This entry gives minimum direct gap, electron affinity and ionisation energy for 18 films with (110) faces. The values come from LDA calculations in CP2K. Structures were relaxed with r2SCAN before these calculations.

```
crystal,crystal structure,film,minimum direct gap (eV),electron affinity (eV),ionisation energy (eV)
ScAlN2(110),P4/mmm,6.4 Å,1.3,2.61,3.873
YScInN3(110),I4mm,4.7 Å,0.6,3.37,3.948
MgO(110),rock salt,6.0 Å,1.8,3.17,4.996
CuInS2(110),I-42d,7.8 Å,0.7,4.61,5.294
MgSnAs2(110),I-42d,4.3 Å,1.3,4.30,5.567
Ga2InP3(110),Cmc2_1,7.7 Å,1.8,3.94,5.678
AgBr(110),rock salt,14.0 Å,0.5,5.31,5.761
InAgSe2(110),I-42d,6.4 Å,1.3,4.50,5.808
AlN(110),zinc blende,9.3 Å,3.0,3.13,5.821
RbKIBr(110),P4/mmm,10.4 Å,3.9,2.10,5.968
ZnS(110),zinc blende,5.7 Å,2.4,3.69,6.057
Zn2CdS3(110),Cmc2_1,5.8 Å,2.2,3.95,6.156
ZnO(110),zinc blende,9.7 Å,1.1,5.16,6.281
Cs3AlF6(110),Fm-3m,13.0 Å,4.9,1.67,6.527
Na3BrCl2(110),I4/mmm,5.7 Å,4.7,2.36,6.984
LaVO4(110),I4_1/amd,5.3 Å,3.2,4.13,7.344
Cs2SiF6(110),Fm-3m,6.3 Å,6.4,1.51,7.931
BSbO4(110),I4_1/amd,8.9 Å,1.4,6.86,8.305
```

The minimum direct gap mostly runs against the electron affinity. A larger electron affinity tends to mean a smaller minimum direct gap. LaVO4(110) goes against this: its electron affinity is larger than that of ScAlN2(110) (4.13 eV against 2.61 eV), yet its minimum direct gap is larger (3.2 eV against 1.3 eV). The 4 crystals that contain indium have a mean minimum direct gap of 1.1 eV. The others have a mean minimum direct gap of 2.7 eV. The minimum direct gap of Cs2SiF6(110) is 6.4 eV, the largest here. The minimum direct gap of AgBr(110) is 0.5 eV, the smallest here.